### Computed minimum direct gap and effective electron mass for crystals that contain germanium

For 7 crystals that contain germanium, the minimum direct gap and effective electron mass have been calculated with GLLB-SC, using GPAW. The results are collected in the table below. The geometries were not relaxed in the present calculations. They had been relaxed earlier with PBE. The mean atomic mass is given by the composition and is therefore independent of the calculations reported here.

\begin{tabular}{lrrr}
\hline
crystal & minimum direct gap (eV) & electron mass (mₑ) & mean atomic mass (u) \\
\hline
Si3GeC2 (C222\_1) & 0.884 & 0.26 & 30.2 \\
SiGe2PbSe5 (Cm) & 1.055 & 0.46 & 86.2 \\
Ge3TeSeS (Cm) & 1.064 & 0.21 & 76.1 \\
ZnGeH6 (Imma) & 2.441 & 0.34 & 18.0 \\
ZrTi2GeO8 (P2) & 4.943 & 1.62 & 32.3 \\
GeO2 (P3\_221) & 6.049 & 0.48 & 34.9 \\
SiGeO4 (P2\_1) & 7.094 & 0.67 & 27.5 \\
\hline
\end{tabular}

At the upper end of the range, SiGeO4 reaches a minimum direct gap of 7.094 eV. At the lower end stands Si3GeC2, with 0.884 eV. The table shows a tendency for minimum direct gap and effective electron mass to increase together, though not without exceptions. One departure from the trend concerns Ge3TeSeS and Si3GeC2. With a minimum direct gap of 1.064 eV, Ge3TeSeS lies above Si3GeC2 at 0.884 eV, but its effective electron mass, 0.21 mₑ, is smaller than that of Si3GeC2, 0.26 mₑ.